**Crystals of space group P3m1: mean nearest-neighbour distance and density**

This table gives the mean nearest-neighbour distance and density of 9 crystals of space group P3m1. The figures were calculated, using PET-OMAD-S within UPET. The mean atomic mass in the table is not a calculated result. It follows directly from the chemical formula.

| crystal | mean atomic mass (u) | mean nearest-neighbour distance (Å) | density (g/cm³) |
|---|---|---|---|
| HfMo5CN5 | 61.7 | 2.1688 | 10.1 |
| TaWMo3P5 | 80.8 | 2.4489 | 9.3 |
| TiMo3CN3 | 48.7 | 2.1400 | 8.2 |
| Sn2PbSe2S | 105.8 | 2.9357 | 6.7 |
| MgZnCdO3 | 41.7 | 1.9963 | 5.3 |
| ZrSi3SnC3 | 41.3 | 2.0216 | 4.8 |
| B3AsN2 | 22.6 | 1.6308 | 4.6 |
| Ga4P3N | 48.2 | 2.1984 | 4.5 |
| Ti2SiPbO8 | 38.3 | 1.7406 | 2.6 |

As a general trend, a crystal with a higher mean atomic mass tends to have a higher density too. The trend does not hold for Sn2PbSe2S and HfMo5CN5. Although the mean atomic mass of Sn2PbSe2S is higher (105.8 u against 61.7 u), its density of 6.7 g/cm³ is lower than the 10.1 g/cm³ of HfMo5CN5. The larger volume per atom of Sn2PbSe2S accounts for its lower density compared with HfMo5CN5, despite its heavier atoms. Density equals mean atomic mass over volume per atom, and the volumes are 26.1 Å³ and 10.1 Å³ respectively. The mean atomic mass hardly separates TiMo3CN3 (48.7 u) from Ga4P3N (48.2 u). The density, by contrast, does: 8.2 g/cm³ against 4.5 g/cm³.